**Table of calculated band gap and volume per atom: crystals that contain gallium**

The table reports band gap and volume per atom for 6 crystals that contain gallium. These values were not measured but calculated, with r2SCAN in VASP 6.6.1. These calculations leave open whether every crystal listed can actually be prepared. Some of them exist only on paper.

| crystal | band gap (eV) | volume per atom (Å³) |
|---|---|---|
| GaCu3N (Pm-3m) | 0.00 | 12.26 |
| Ga5InSb4As2 (Cm) | 0.00 | 27.69 |
| GaBi3Br3 (Pm-3m) | 0.00 | 32.42 |
| Ga4As3P (R3m) | 1.18 | 22.09 |
| BaGa2SnO6 (P4/mmm) | 0.00 | 11.62 |
| AlGaIn2N4 (I-42m) | 1.15 | 13.10 |

Within this set, the volume per atom cannot be inferred from the band gap, as no clear trend connects the two.